Below are the lattice parameter a and formation energy for 9 crystals of space group P3m1 that contain bismuth. I obtained every value from LDA calculations run in SIESTA 5.4.2.

| crystal | a (Å) | formation energy (eV/atom) |
|---|---|---|
| Ca2BiI | 4.653 | −1.35 |
| TaBiC2 | 3.575 | 0.84 |
| Be2BiCl | 4.178 | 0.23 |
| B3BiAs2 | 3.537 | 0.35 |
| Be2BiBr | 4.005 | 0.29 |
| AlGaBi2 | 4.453 | 0.07 |
| NaLi5Bi2 | 4.763 | −0.54 |
| Be2BiI | 4.096 | 0.32 |
| CaMg2BiAs | 4.503 | −0.78 |

On the whole, a smaller lattice parameter a is mostly found in the crystals whose formation energy is higher. I note an exception in TaBiC2 compared with B3BiAs2: its formation energy is higher (0.84 eV/atom versus 0.35 eV/atom), while its lattice parameter a is larger (3.575 Å versus 3.537 Å). Down the group, the lattice parameter a goes up and down rather than in one direction: Be2BiCl 4.178 Å, Be2BiBr 4.005 Å, Be2BiI 4.096 Å. Among these results, B3BiAs2 has the smallest lattice parameter a (3.537 Å) and NaLi5Bi2 the largest lattice parameter a (4.763 Å).